Here we give the mean nearest-neighbour distance and refractive index at 589 nm for 13 crystals of two elements. These are calculated values, obtained with LDA in GPAW.

| crystal | mean nearest-neighbour distance (Å) | refractive index at 589 nm |
|---|---|---|
| BeO (P4_2/mnm) | 1.61 | 1.7 |
| FeSi2 (P4/mmm) | 2.32 | 4.0 |
| RuSi2 (P4/mmm) | 2.36 | 3.6 |
| SiSe2 (CdI2 type) | 2.45 | 3.7 |
| HgS (P6_3/mmc) | 2.48 | 3.0 |
| TaP (I4_1md) | 2.50 | 4.1 |
| MoSe2 (P6_3/mmc) | 2.50 | 4.9 |
| Ta2Cu3 (P4/nmm) | 2.55 | 2.2 |
| HgSe (P6_3/mmc) | 2.62 | 3.4 |
| HgTe (P6_3/mmc) | 2.78 | 4.1 |
| TaAg (CsCl type) | 2.79 | 2.2 |
| Y2Se3 (P-3m1) | 2.79 | 3.8 |
| SnTe (rock salt) | 3.11 | 3.1 |

We see no consistent pattern linking mean nearest-neighbour distance to refractive index at 589 nm among these crystals. The refractive index at 589 nm ranges from 1.7 for BeO to 4.9 for MoSe2.